Below are 8 phosphorus vacancies in crystals that contain phosphorus with their outward shift of the neighbours, defect formation energy and maximum shift of a host atom. All values come from PBE calculations run in GPAW.

```
crystal     crystal structure                                                                                      defect  mean outward shift of neighbours (Å)  defect formation energy (eV)  max. shift of a host atom (Å)
AlIn2P3                  P3m1                                         P vacancy (next to 3 Al and 1 In), cell of 23 atoms                                -0.092                           3.4                           0.73
In2AsP                    R3m                                                   P vacancy (site 2 of 2), cell of 31 atoms                                -0.116                           2.3                           0.38
B4SbP3                  P-43m                                                                 P vacancy, cell of 31 atoms                                 0.171                           5.3                           0.23
Li3Be4AgP4               I4mm                                                   P vacancy (site 2 of 3), cell of 23 atoms                                 0.005                           3.3                           0.22
AlGa3P4                  P3m1                                                   P vacancy (site 3 of 4), cell of 31 atoms                                -0.128                           3.2                           0.18
BP                   wurtzite                                                                 P vacancy, cell of 35 atoms                                 0.142                           5.6                           0.15
Ta2Nb4AsP5                 Cm                                                   P vacancy (site 4 of 5), cell of 35 atoms                                 0.008                           4.1                           0.06
TaNbP2                   Imm2  P vacancy (next to 4 Nb and 2 Ta), −2% biaxial strain in the (001) plane, cell of 35 atoms                                -0.003                           3.9                           0.04
```

The defect formation energy mostly follows the outward shift of the neighbours. A crystal whose outward shift of the neighbours is larger usually also has a higher defect formation energy. An exception appears with the P vacancy in In2AsP, whose outward shift of the neighbours of -0.116 Å exceeds that of the P vacancy in AlGa3P4 (-0.128 Å). Its defect formation energy, 2.3 eV, is nevertheless lower than that of the P vacancy in AlGa3P4, 3.2 eV. The defects are neutral, and their energies are for atoms exchanged with the pure elements.